With PBE+D3(BJ) in VASP 6.6.1, the distance to the site's neighbours and change in volume per atom were calculated for 11 point defects in crystals that contain sulfur. The results are listed in the table.

<table>
<tr><th>crystal</th><th>crystal structure</th><th>defect</th><th>mean distance to neighbours (Å)</th><th>change in volume (%)</th></tr>
<tr><td>In4TeSeS2</td><td>P3m1</td><td>Sb-doped, cell of 32 atoms</td><td>2.77</td><td>2.125</td></tr>
<tr><td>ScAgP2S6</td><td>P-31c</td><td>Ca-doped, cell of 40 atoms</td><td>2.79</td><td>1.238</td></tr>
<tr><td>HfTiSe2S2</td><td>P-3m1</td><td>Sn-doped, cell of 24 atoms</td><td>2.69</td><td>1.865</td></tr>
<tr><td>Pt4Te3Se3S2</td><td>P3m1</td><td>25% Cl</td><td>2.67</td><td>1.709</td></tr>
<tr><td>TaS2</td><td>R-3m</td><td>Se-doped, cell of 24 atoms</td><td>2.59</td><td>0.852</td></tr>
<tr><td>ZrS2</td><td>CdI2 type</td><td>Te-doped, cell of 27 atoms</td><td>2.88</td><td>2.565</td></tr>
<tr><td>Sn3SeS5</td><td>P3m1</td><td>20% Sb</td><td>3.07</td><td>4.016</td></tr>
<tr><td>GaInSeS</td><td>P-6m2</td><td>Hg-doped, cell of 32 atoms</td><td>2.71</td><td>-1.283</td></tr>
<tr><td>W2Mo2TeS7</td><td>P3m1</td><td>Nb-doped, cell of 36 atoms</td><td>2.45</td><td>0.275</td></tr>
<tr><td>Ga2SeS</td><td>P3m1</td><td>Sb-doped, cell of 48 atoms</td><td>2.59</td><td>0.017</td></tr>
<tr><td>HfTiSe3S</td><td>P3m1</td><td>As-doped, cell of 24 atoms</td><td>2.55</td><td>-0.912</td></tr>
</table>

Of all entries, the distance to the site's neighbours of Sn3SeS5 with 20% Sb is largest (3.07 Å). That of Nb-doped W2Mo2TeS7 is smallest (2.45 Å). A tendency is seen between change in volume per atom and distance to the site's neighbours. Where the change in volume per atom is larger, the distance to the site's neighbours is mostly larger too. One exception is Se-doped TaS2 compared with Hg-doped GaInSeS: Se-doped TaS2 has the larger change in volume per atom of the two (0.852 % against -1.283 %), yet its distance to the site's neighbours is smaller (2.59 Å against 2.71 Å).